### Formation energy and lattice parameter a of crystals of space group I4/mcm that contain selenium

In the table, 8 crystals of space group I4/mcm that contain selenium are given with their formation energy and lattice parameter a, which were obtained from PBE calculations in VASP 6.6.1. Mean atomic masses are taken from the formulas and are not results of the calculations.

| crystal | formation energy (eV/atom) | mean atomic mass (u) | a (Å) |
|---|---|---|---|
| CaMnSe3 | −0.90 | 66.39 | 6.307 |
| ZnSnSe2 | −0.03 | 85.51 | 7.201 |
| CaOsSe3 | −0.51 | 93.44 | 6.336 |
| BaTm2NiSe5 | −1.71 | 103.19 | 7.876 |
| GaTlSe2 | −0.56 | 108.01 | 8.224 |
| InTlSe2 | −0.53 | 119.29 | 8.275 |
| CdPbSe2 | −0.45 | 119.39 | 7.622 |
| TlSe | −0.27 | 141.68 | 8.254 |

In general, the lattice parameter a is larger where the mean atomic mass is higher. This does not hold for every pair. CdPbSe2 has a higher mean atomic mass than GaTlSe2 (119.39 u against 108.01 u), but a smaller lattice parameter a (7.622 Å against 8.224 Å). The mean lattice parameter a is 8.251 Å for the 3 crystals that contain thallium and 7.068 Å for all others. The largest lattice parameter a in the table is found for InTlSe2 (8.275 Å), the smallest for CaMnSe3 (6.307 Å).